**Lattice parameter a, Debye temperature, shear modulus and elastic constant C11 for a set of crystals with the half-Heusler structure**

For 8 crystals with the half-Heusler structure, the table gives lattice parameter a, Debye temperature, shear modulus and elastic constant C11. The values come from MACE-MPA-0 calculations that I run in MACE.

```
crystal	a (Å)	elastic Debye temperature (K)	shear modulus (GPa)	C11 (GPa)
VNiSi	5.48	463	61	228.79
ScPdSb	6.37	269	35	127.79
LiInGe	6.37	249	22	67.58
ScNiSb	6.11	395	66	208.47
InNiSb	6.30	229	28	128.86
TaNiSi	5.63	390	82	340.56
TiOsTe	6.15	278	52	248.46
ScPtSb	6.38	278	50	168.95
```

The elastic constant C11 is highest for TaNiSi, at 340.56 GPa, and lowest for LiInGe, at 67.58 GPa. On the whole, the elastic constant C11 rises with the shear modulus: where the shear modulus is higher, the elastic constant C11 tends to be higher too. Compare ScNiSb with TiOsTe. The shear modulus is 66 GPa for ScNiSb and 52 GPa for TiOsTe. The elastic constant C11 is 208.47 GPa and 248.46 GPa. So ScNiSb has the higher shear modulus and yet the lower elastic constant C11. Averaged over the crystals that contain nickel, 4 in all, the elastic constant C11 is 226.67 GPa. For the rest it is 153.19 GPa.